### Outward shift of the neighbours, maximum shift of a host atom and defect formation energy for a set of zirconium vacancies in crystals that contain sulfur

Listed are 6 zirconium vacancies in crystals that contain sulfur together with their outward shift of the neighbours, maximum shift of a host atom and defect formation energy. The values were calculated in GPAW with PBE+D3(BJ).

```
crystal,crystal structure,defect,mean outward shift of neighbours (Å),max. shift of a host atom (Å),defect formation energy (eV)
ZrSnSe2S2,Pm,"Zr vacancy, cell of 23 atoms",0.0,0.8,6.562
ZrSeS,P-6m2,"Zr vacancy (next to 6 S), cell of 23 atoms",-0.4,0.5,6.617
ZrS2,CdI2 type,"Zr vacancy, cell of 26 atoms",0.1,1.0,1.982
ZrHf2S6,P-3m1,"Zr vacancy, cell of 35 atoms",0.0,0.1,9.304
ZrHfS4,P2/m,"Zr vacancy, cell of 23 atoms",-0.1,0.9,7.327
ZrTiS4,P-3m1,"Zr vacancy, +1% biaxial strain in the (0001) plane, cell of 23 atoms",0.0,0.0,9.045
```

Taken as a whole, the data suggest that a higher defect formation energy is usually accompanied by a smaller maximum shift of a host atom. An exception is the Zr vacancy in ZrHf2S6 compared with the Zr vacancy in ZrTiS4: its defect formation energy is higher, 9.304 eV against 9.045 eV, yet its maximum shift of a host atom, 0.1 Å, is larger than the 0.0 Å of the Zr vacancy in ZrTiS4. With 1.0 Å, the Zr vacancy in ZrS2 shows the largest maximum shift of a host atom of the set, while the Zr vacancy in ZrTiS4, with 0.0 Å, shows the smallest.

The defects are neutral, and their energies refer to atoms exchanged with the pure elements.